The table lists 7 films that contain indium. For each one it gives the minimum direct gap and electron affinity. All values were calculated with r2SCAN+D4 in the unnamed plane-wave code. The structures themselves were not relaxed here. That was done before, with PBEsol.

```
crystal,crystal structure,film,minimum direct gap (eV),electron affinity (eV)
InF3(11-20),R-3c,10.8 Å,3.7,6.33
In2AsP(11-20),R3m,8.5 Å,1.4,3.88
AlIn4Sb2P3(010),R3m,8.6 Å,1.4,3.89
In2PN(110),Pmc2_1,13.3 Å,0.8,4.65
GaIn3N4(11-20),R3m,8.6 Å,0.7,4.66
GaInSb2(11-20),R3m,6.7 Å,0.6,4.55
GaIn2Sb2As(010),Imm2,13.3 Å,0.3,4.35
```

The minimum direct gap and the electron affinity show no clear link in this table.